## Table: density of states near the Fermi level, basal-plane product of resistivity and mean free path, mean nearest-neighbour distance and Drude plasma energy of crystals that contain lanthanum

The table below lists 10 crystals that contain lanthanum with their density of states near the Fermi level, basal-plane product of resistivity and mean free path, mean nearest-neighbour distance and Drude plasma energy. All values were calculated with r2SCAN in the unnamed code.

\begin{tabular}{lrrrrr}
\hline
crystal & structure & DOS within 0.2 eV of the Fermi level (states/eV per atom) & basal-plane product of resistivity and mean free path (×10⁻¹⁶ Ω m²) & mean nearest-neighbour distance (Å) & Drude plasma energy (eV) \\
\hline
LaSi2 & I4\_1/amd & 0.430 & 14.1 & 2.605 & 5.0 \\
La2CuPd & P4/mmm & 0.857 & 10.9 & 3.164 & 4.8 \\
LaCd2Ge2 & P-3m1 & 0.469 & 16.5 & 2.808 & 4.6 \\
LaAl2Ge2 & P-3m1 & 0.345 & 13.5 & 2.674 & 4.4 \\
LaRu2P2 & I4/mmm & 0.514 & 18.6 & 2.506 & 4.4 \\
LaRh2Si2 & I4/mmm & 0.479 & 19.2 & 2.568 & 4.1 \\
LaPd2 & P6/mmm & 0.546 & 13.5 & 2.818 & 4.0 \\
LaGa2 & P6/mmm & 0.461 & 16.7 & 2.768 & 3.8 \\
LaCo2Ge2 & I4/mmm & 0.704 & 21.5 & 2.506 & 3.8 \\
LaRuSi & P4/nmm & 0.699 & 17.5 & 2.648 & 3.5 \\
\hline
\end{tabular}

Crystals with a larger basal-plane product of resistivity and mean free path mostly have a smaller mean nearest-neighbour distance. LaCd2Ge2 and LaAl2Ge2 go against this tendency. With a basal-plane product of resistivity and mean free path of 16.5 ×10⁻¹⁶ Ω m², LaCd2Ge2 is above LaAl2Ge2 (13.5 ×10⁻¹⁶ Ω m²), while the mean nearest-neighbour distance of LaCd2Ge2, 2.808 Å, is larger than that of LaAl2Ge2, 2.674 Å. LaGa2 and LaSi2 form a further exception: LaGa2 has the larger basal-plane product of resistivity and mean free path of the two (16.7 ×10⁻¹⁶ Ω m² against 14.1 ×10⁻¹⁶ Ω m²), but its mean nearest-neighbour distance is larger than that of LaSi2 (2.768 Å against 2.605 Å).